The substitution energy and maximum gap near the Fermi level of sulfur-doped crystals

For 15 sulfur-doped crystals, we calculated the substitution energy and maximum gap near the Fermi level with PBE, using VASP. The results are collected in the table below.

| crystal | crystal structure | defect | substitution energy (eV) | max. gap near the Fermi level (eV) |
|---|---|---|---|---|
| SiO2 | P6_322 | S-doped, cell of 36 atoms | 4.34 | 4.213 |
| AlN | zinc blende | S-doped, cell of 54 atoms | 3.41 | 3.123 |
| LiBr | I4/mmm | S-doped, +2% biaxial strain in the (001) plane, cell of 32 atoms | 2.75 | 4.064 |
| HfGe5N8 | Pm | S-doped, cell of 28 atoms | 1.86 | 0.873 |
| BaSrCa2N2Cl2 | R3m | S-doped, cell of 32 atoms | 1.52 | 1.835 |
| BAs | wurtzite | S-doped, −2% biaxial strain in the (0001) plane, cell of 36 atoms | 1.49 | 1.034 |
| YSc2InN4 | I-4m2 | S-doped, cell of 32 atoms | 1.09 | 0.649 |
| Sc4In3N7 | C2/m | S-doped, cell of 28 atoms | 1.03 | 1.319 |
| GaP | zinc blende | S-doped, cell of 32 atoms | 0.73 | 1.340 |
| Zn2Cd2Te3Se | R3m | S-doped, cell of 32 atoms | 0.06 | 0.396 |
| CuI | zinc blende | S-doped, cell of 32 atoms | -0.06 | 1.139 |
| Cd4Te3Se | P3m1 | S-doped, cell of 32 atoms | -0.21 | 0.292 |
| Zn2PBr | R3m | S-doped, +1% biaxial strain in the (0001) plane, cell of 28 atoms | -0.23 | 0.342 |
| NaSnP | Cmc2_1 | S-doped, +1% biaxial strain in the (10-10) plane, cell of 24 atoms | -0.42 | 0.332 |
| CaTe | rock salt | S-doped, cell of 32 atoms | -0.58 | 1.560 |

At the top end of the maximum gap near the Fermi level values sits S-doped SiO2 with 4.213 eV. At the bottom end is S-doped Cd4Te3Se with 0.292 eV. Crystals with a higher substitution energy tend to have a larger maximum gap near the Fermi level as well, though not necessarily without exceptions. Compare S-doped YSc2InN4 and S-doped CaTe. S-doped YSc2InN4 has the higher substitution energy, 1.09 eV against -0.58 eV, yet the maximum gap near the Fermi level of S-doped YSc2InN4, at 0.649 eV, is smaller than the 1.560 eV of S-doped CaTe. S-doped HfGe5N8 and S-doped GaP form a further exception. At 1.86 eV, S-doped HfGe5N8 has a higher substitution energy than S-doped GaP, which reaches 0.73 eV. Its maximum gap near the Fermi level, however, is smaller than that of S-doped GaP, with 0.873 eV against 1.340 eV.

Defect energies are for neutral defects, with atoms exchanged with the pure elements.